Included here are 9 films that contain lutetium, each with its density of states near the Fermi level and work function. The calculations were carried out in CP2K 2026.2 at the PBE level. The calculations use structures previously relaxed with a different method, PBEsol.

```
crystal	crystal structure	film	DOS within 0.2 eV of the Fermi level (states/eV per atom)	work function (eV)
LuMg(11-20)	WC type	8.2 Å	1.46	3.0
LuY(10-10)	R-3m	5.0 Å	2.56	3.1
LuYMgAl(110)	F-43m	5.1 Å	1.41	3.7
LuZrHf2(11-20)	P-6m2	4.8 Å	1.50	3.2
Lu2BiP(11-20)	R-3m	6.0 Å	0.54	4.0
LuNi4P2(001)	P4_2/mnm	5.3 Å	0.96	4.1
LuScS2(001)	–	11 Å, Sc at the surface	0.61	2.8
LuSc2N3(10-10)	P-3m1	8.4 Å	0.28	3.7
LuSe(110)	rock salt	5.9 Å	0.61	3.0
```

Sorting by work function does not bring the values of density of states near the Fermi level into any recognisable order. The largest work function in the table belongs to LuNi4P2(001) (4.1 eV), and the smallest to LuScS2(001) (2.8 eV).